### Distance to the site's neighbours and change in volume per atom of point defects in crystals that contain aluminium

The table lists the distance to the site's neighbours and change in volume per atom of 13 point defects in crystals that contain aluminium, calculated with PBE+D3 in CP2K 2026.2.

| crystal | crystal structure | defect | mean distance to neighbours (Å) | change in volume (%) |
|---|---|---|---|---|
| GaAlAs2 | Cm | 6.25% Se, −0.8% biaxial strain in the (100) plane | 2.553 | 0.3 |
| AlInSbAs | R3m | Ge-doped, cell of 28 atoms | 2.560 | -0.6 |
| AlIn2Sb2As | Imm2 | 10% Se, −4.5% biaxial strain in the (001) plane | 2.748 | 0.4 |
| Al6As | R-3m | 8.33% Ge | 2.624 | 0.6 |
| Al2AsP | R3m | Ga-doped, cell of 28 atoms | 2.431 | 0.0 |
| SrAl2 | cubic Laves | 6.25% Ba | 3.469 | 0.6 |
| GaAlN2 | P3m1 | 16.7% Ge | 2.065 | 1.6 |
| Al4AsN3 | P-43m | P-doped, cell of 32 atoms | 2.375 | 3.3 |
| AlBAs2 | R3m | Ge-doped, cell of 28 atoms | 2.563 | 4.2 |
| Al2Se2BrCl | Pmm2 | O-doped, −1.2% biaxial strain in the (001) plane, cell of 24 atoms | 1.739 | -0.3 |
| AlGa3O6 | R3 | 16.7% Sn | 2.219 | 6.2 |
| Al4As3P | Pmm2 | Sn-doped, cell of 32 atoms | 2.618 | 1.9 |
| AlGaIn2Sb4 | Cm | Ge-doped, cell of 32 atoms | 2.756 | 0.7 |

The smallest change in volume per atom belongs to Ge-doped AlInSbAs (-0.6 %), the largest change in volume per atom to AlGa3O6 with 16.7% Sn (6.2 %). The data give no clear link between the distance to the site's neighbours and the change in volume per atom.